Here we look at 19 films with (101) faces. For each one, the surface energy and net spin moment per atom were calculated with PBEsol, using the unnamed plane-wave code.

| crystal | crystal structure | film | surface energy (J/m²) | net moment per atom (μB) |
|---|---|---|---|---|
| FeBi2(101) | I4/mcm | 4.4 Å | 0.60 | 0.86 |
| Fe2B(101) | I4/mcm | 4.8 Å | 3.15 | 1.36 |
| FeNi(101) | P4/mmm | 10.1 Å | 2.56 | 1.64 |
| NbNiGe2(101) | P4/nmm | 10.1 Å | 1.95 | 0.00 |
| KFe2As2(101) | I4/mmm | 7.1 Å | 1.05 | 0.62 |
| PaBr4(101) | I4_1/amd | 5.9 Å | 0.02 | 0.20 |
| MnAl(101) | P4/mmm | 12.8 Å | 2.02 | 1.19 |
| Al3Fe4(101) | I4/mmm | 8.7 Å | 2.43 | 1.18 |
| Al4GaCo5(101) | P4/mmm | 11.1 Å | 2.93 | 0.16 |
| RbFe2Bi2(101) | I4/mmm | 10.5 Å | 0.61 | 0.95 |
| BaCr2As2(101) | I4/mmm | 3.8 Å | 1.11 | 1.60 |
| CoCuSn4(101) | P4/mmm | 3.6 Å | 0.74 | 0.12 |
| VO2(101) | P4_2/mnm | 7.2 Å | 1.09 | 0.33 |
| BaMn2P2(101) | I4/mmm | 3.6 Å | 1.41 | 1.23 |
| V2AlFe3(101) | P4/mmm | 10.8 Å | 3.22 | 0.13 |
| EuFe2As2(101) | I4/mmm | 3.7 Å | 1.40 | 2.11 |
| Al5Co4Ru(101) | P4/mmm | 11.2 Å | 3.02 | 0.18 |
| Ti2Co(101) | I4/mmm | 11.3 Å | 2.44 | 0.00 |
| GdNbO4(101) | I4_1/a | 4.7 Å | 1.05 | 1.17 |

There is no clear link between the net spin moment per atom and the surface energy among these crystals. The net spin moment per atom of Al3Fe4(101) is 1.18 μB, very close to the 1.17 μB of GdNbO4(101). Their surface energy, on the other hand, is quite different, at 2.43 J/m² and 1.05 J/m².